For 21 films that contain nitrogen, I calculated the work function, surface energy and density of states near the Fermi level with PBE as implemented in GPAW 26.7.0. The results are collected in the following table.

```
crystal,crystal structure,film,work function (eV),surface energy (J/m²),DOS within 0.2 eV of the Fermi level (states/eV per atom)
Ta2NbN3(10-10),P-62m,13.3 Å,4.4,3.12,0.4
MoN(11-20),WC type,7.2 Å,4.3,1.93,0.7
Ta2VCN2(010),Amm2,9.0 Å,4.3,3.28,0.8
Ti5C2N3(100),C2/m,8.7 Å,4.1,3.85,0.5
TiMoN2(11-20),P-6m2,7.2 Å,4.0,2.02,0.8
HfNbN2(11-20),P-6m2,6.1 Å,3.9,2.30,0.5
TaN(10-10),P-62m,10.6 Å,3.8,3.31,0.4
ZrHf3N4(100),Imm2,4.7 Å,3.7,2.49,0.7
Zr2HfN3(100),P2_1/m,5.6 Å,3.7,2.49,0.5
Zr2TiN3(10-10),P-3m1,11.0 Å,3.6,2.49,0.4
Hf4CN(100),Cmmm,11.4 Å,3.6,2.37,0.7
TiNbN2(11-20),P3m1,9.6 Å,3.4,1.24,0.5
ZrTiN(100),Pmn2_1,4.8 Å,3.4,2.21,1.0
TaNbN2(10-10),P-3m1,10.1 Å,3.3,1.56,0.4
ZrWN2(11-20),P-6m2,5.5 Å,3.2,0.77,0.2
HfNbCN(110),P4/mmm,11.2 Å,3.2,1.47,0.4
HfTiCN(110),P4/mmm,4.4 Å,2.8,1.59,0.3
Zr3Ti2N5(100),C2/m,7.1 Å,2.7,1.72,0.5
Zr3CN2(010),Immm,6.9 Å,2.6,1.46,0.3
ZrTiN2(110),P4/mmm,4.5 Å,2.5,1.31,0.6
ZrHfN2(001),I4_1/amd,6.8 Å,2.3,1.43,0.4
```

There is a general tendency for the work function to be larger when the surface energy is higher. For ZrHf3N4(100) and MoN(11-20), the trend is reversed: ZrHf3N4(100) has the higher surface energy of the two (2.49 J/m² and 1.93 J/m²), but the work function of ZrHf3N4(100) (3.7 eV) is smaller than that of MoN(11-20) (4.3 eV). Ta2NbN3(10-10) has the largest work function in the table, at 4.4 eV, while the smallest work function, 2.3 eV, belongs to ZrHfN2(001).